## Calculated distance to the site's neighbours, change in volume per atom and density of states near the Fermi level of point defects in crystals that contain cobalt

Below are the distance to the site's neighbours, change in volume per atom and density of states near the Fermi level of 8 point defects in crystals that contain cobalt. The values come from PBE calculations done in VASP, not from measurement.

| crystal | crystal structure | defect | mean distance to neighbours (Å) | change in volume (%) | DOS within 0.4 eV of the Fermi level (states/eV per atom) |
|---|---|---|---|---|---|
| LuGa5Co | P4/mmm | Sn-doped, cell of 28 atoms | 2.608 | 1.9 | 0.4 |
| NbCo3 | P4/mmm | 4.17% Pt, −2% biaxial strain in the (001) plane | 2.602 | 0.7 | 1.0 |
| MnCoSb | half-Heusler | Ag-doped, cell of 24 atoms | 2.694 | 3.8 | 0.6 |
| TaCo2 | cubic Laves | Cu-doped, cell of 24 atoms | 2.396 | 0.4 | 1.4 |
| FeCo | CsCl type | 12.5% Ru | 2.515 | 2.4 | 0.8 |
| CoSi2 | fluorite | 25% Pd | 2.463 | 6.0 | 0.3 |
| CoNiSi4 | R-3m | Ag-doped, cell of 24 atoms | 2.512 | 5.2 | 0.3 |
| Co8Ni3Ir3 | P3m1 | 4.17% Fe | 2.543 | 0.1 | 1.2 |

As a rule, the density of states near the Fermi level tends to be lower where the change in volume per atom is larger. An example that does not fit is Ag-doped MnCoSb, whose change in volume per atom (3.8 %) is larger than that of Sn-doped LuGa5Co (1.9 %), although its density of states near the Fermi level (0.6 states/eV per atom) is higher than that of Sn-doped LuGa5Co (0.4 states/eV per atom).